Longitudinal speed of sound, shear modulus and transverse speed of sound for a set of crystals that contain phosphorus

The table lists 15 crystals that contain phosphorus with their longitudinal speed of sound, shear modulus and transverse speed of sound, all calculated with SevenNet-l3i5 in SevenNet 0.13.0.

| crystal | structure | longitudinal speed of sound (km/s) | shear modulus (GPa) | transverse speed of sound (km/s) |
|---|---|---|---|---|
| AlIn3Bi2P2 | R3m | 3.15 | 11.78 | 1.442 |
| In2SbP | R-3m | 3.62 | 17.71 | 1.672 |
| BaSrCuP2 | Cmc2_1 | 3.97 | 20.58 | 2.197 |
| In3As2P | Imm2 | 4.05 | 24.77 | 2.207 |
| Al4GaSb3P2 | R3m | 4.78 | 25.17 | 2.548 |
| MnFeCo2P2 | Pmn2_1 | 5.40 | 59.68 | 2.863 |
| Al4SbAsP2 | Pmm2 | 5.79 | 31.82 | 3.128 |
| AlGa2P2N | Imm2 | 5.91 | 39.15 | 3.138 |
| NiP2 | C2/c | 6.49 | 48.32 | 3.273 |
| FeRuSiP | Pm | 6.84 | 85.39 | 3.451 |
| B6Sb3AsP2 | P31m | 6.75 | 75.12 | 3.779 |
| Al6GaBP8 | F-43m | 7.73 | 47.44 | 4.235 |
| BP | zinc blende | 8.44 | 54.54 | 4.296 |
| PNO | I2_12_12_1 | 6.70 | 51.73 | 4.451 |
| B4P3N | P-43m | 10.29 | 125.00 | 6.388 |

As a tendency, the crystals with the higher longitudinal speeds of sound are also those with the higher transverse speeds of sound, with some exceptions. One case against the tendency: FeRuSiP has a longitudinal speed of sound of 6.84 km/s and PNO one of 6.70 km/s, but the transverse speed of sound of FeRuSiP (3.451 km/s) is lower than that of PNO (4.451 km/s). The highest transverse speed of sound in the set belongs to B4P3N at 6.388 km/s, the lowest to AlIn3Bi2P2 at 1.442 km/s.